Calculated values of the maximum shift of a host atom, density of states near the Fermi level and outward shift of the neighbours are reported here for 18 germanium vacancies in crystals that contain germanium. All calculations used r2SCAN as implemented in the unnamed code.

| crystal | crystal structure | defect | max. shift of a host atom (Å) | DOS within 0.4 eV of the Fermi level (states/eV per atom) | mean outward shift of neighbours (Å) |
|---|---|---|---|---|---|
| TiWSiGe | Pmm2 | Ge vacancy (next to 2 Ge, 4 Si, 4 Ti and 2 W), cell of 31 atoms | 0.141 | 0.49 | -0.057 |
| MoSiGe | I4mm | Ge vacancy, cell of 26 atoms | 0.166 | 0.38 | -0.008 |
| WMoSi3Ge | Amm2 | Ge vacancy, cell of 35 atoms | 0.193 | 0.29 | -0.061 |
| W2MoSi4Ge2 | Fmm2 | Ge vacancy, cell of 26 atoms | 0.220 | 0.36 | -0.035 |
| TiGe2 | Fddd | Ge vacancy, cell of 35 atoms | 0.225 | 0.44 | -0.054 |
| WMoSi2Ge2 | Cmmm | Ge vacancy, cell of 35 atoms | 0.250 | 0.29 | -0.056 |
| Ti3Co3SiGe2 | P-6 | Ge vacancy (next to 3 Co and 6 Ti), cell of 26 atoms | 0.260 | 0.61 | -0.152 |
| Si3Ge6Sn | R3m | Ge vacancy (site 4 of 6), cell of 29 atoms | 0.306 | 0.19 | -0.266 |
| SiGe7Sn2 | Cm | Ge vacancy (site 7 of 7), cell of 29 atoms | 0.311 | 0.22 | -0.268 |
| Ge7Sn | R3m | Ge vacancy (site 1 of 7), cell of 31 atoms | 0.322 | 0.16 | -0.286 |
| TiPdGe | P-62m | Ge vacancy (next to 6 Pd and 3 Ti), cell of 26 atoms | 0.329 | 0.61 | -0.189 |
| Si2Ge9C | P3m1 | Ge vacancy (site 7 of 9), cell of 47 atoms | 0.458 | 0.11 | -0.013 |
| Si2GeSnC2 | P3m1 | Ge vacancy (site 1 of 2), cell of 47 atoms | 0.462 | 0.09 | -0.432 |
| Si5Ge2SnC4 | P3m1 | Ge vacancy (3-fold site), cell of 47 atoms | 0.481 | 0.11 | -0.443 |
| Si2GeC | P3m1 | Ge vacancy, cell of 35 atoms | 0.516 | 0.13 | -0.388 |
| GeSn | Pmma | Ge vacancy, cell of 31 atoms | 0.621 | 0.27 | -0.406 |
| GePb2 | I-4m2 | Ge vacancy, cell of 29 atoms | 0.742 | 0.34 | -0.512 |
| SiGeSn2 | P3m1 | Ge vacancy (next to 4 Si), cell of 31 atoms | 2.347 | 0.20 | -0.649 |

Crystals with a larger maximum shift of a host atom tend to have a smaller outward shift of the neighbours. The tendency does not hold for the Ge vacancy in Si2Ge9C and the Ge vacancy in WMoSi3Ge. Although the Ge vacancy in Si2Ge9C has a larger maximum shift of a host atom (0.458 Å, against 0.193 Å for the Ge vacancy in WMoSi3Ge), its outward shift of the neighbours of -0.013 Å is larger than the -0.061 Å of the Ge vacancy in WMoSi3Ge.